# Minimum direct gaps for crystals of three elements

We calculated the minimum direct gaps for 15 crystals of three elements with DD-RSH-CAM in VASP 6.6.1, and the results are listed below. A different method, PBEsol, was used earlier to relax the crystal structures. One column is different from the rest: the mean atomic mass follows from the formula and is not a calculated result.

| crystal | structure | minimum direct gap (eV) | mean atomic mass (u) |
|---|---|---|---|
| Al3BiAs2 | Imm2 | 1.2 | 73 |
| SrHfO3 | R-3c | 7.2 | 63 |
| SrSnO3 | R-3c | 5.0 | 51 |
| TiCdN2 | I-42d | 3.9 | 47 |
| K6SeS2 | I4/mmm | 4.5 | 42 |
| SrTiO3 | R3c | 4.7 | 37 |
| TiZnN2 | I-42d | 4.1 | 35 |
| HfSi5N8 | I-4 | 5.4 | 31 |
| MgZnO2 | I-42d | 5.4 | 30 |
| CaTiN2 | I-42d | 4.2 | 29 |
| Si5SnN8 | I-4 | 5.6 | 27 |
| B4AsP3 | I-42m | 2.0 | 26 |
| MgTiN2 | I-42d | 4.3 | 25 |
| ZrSi5N8 | I-4 | 5.2 | 25 |
| Li6SeS2 | I4/mmm | 5.3 | 21 |

The minimum direct gap does not follow the mean atomic mass in any clear way for these crystals. The 4 crystals that contain oxygen have a mean minimum direct gap of 5.6 eV. For the others, the mean is 4.2 eV. The minimum direct gap runs from 1.2 eV for Al3BiAs2 up to 7.2 eV for SrHfO3.